## Results for crystals that contain zinc: bulk modulus, degree of spin polarisation near the Fermi level and shear modulus

Using the unnamed code with PBEsol, we computed bulk modulus, degree of spin polarisation near the Fermi level and shear modulus for 15 crystals that contain zinc. The values follow.

| crystal | structure | bulk modulus (GPa) | degree of spin polarisation (%) | shear modulus (GPa) |
|---|---|---|---|---|
| Mn2ZnS3 | Immm | 67.38 | 18 | 42.62 |
| V2Zn5Pt | C222 | 128.64 | 38 | 31.52 |
| Sc2Zn4FeGe2 | I4/mmm | 95.87 | 22 | 49.68 |
| Mn2ZnO6 | P-31m | 162.63 | 100 | 72.12 |
| MnZnNiRh | Pmmm | 188.54 | 47 | 72.25 |
| ZnCo | P6/mmm | 129.32 | 38 | 53.08 |
| MnZnGe | P4/nmm | 120.84 | 15 | 53.16 |
| MgZnCuO3 | P3m1 | 137.12 | 36 | 34.19 |
| ZnCuO2 | P-4m2 | 145.25 | 33 | 28.78 |
| ZnFe3 | Cu3Au type | 140.13 | 12 | 59.14 |
| ZnFeCo2 | Heusler | 206.30 | 45 | 84.14 |
| Mn2ZnNi | P4/mmm | 147.40 | 45 | 63.15 |
| TiZn2 | cubic Laves | 121.46 | 25 | 72.73 |
| Mn3ZnGe2 | P6/mmm | 97.03 | 6 | 71.11 |
| MnZn3 | Cu3Au type | 102.67 | 12 | 60.85 |

The degree of spin polarisation near the Fermi level spans from 6 % for Mn3ZnGe2 to 100 % for Mn2ZnO6. A higher bulk modulus mostly goes with a higher degree of spin polarisation near the Fermi level. Compared with TiZn2, ZnFe3 has a higher bulk modulus (140.13 GPa, 121.46 GPa) and still a lower degree of spin polarisation near the Fermi level (12 %, 25 %). Averaged over the 3 crystals that contain oxygen, the degree of spin polarisation near the Fermi level is 56 %. For the rest it is 27 %.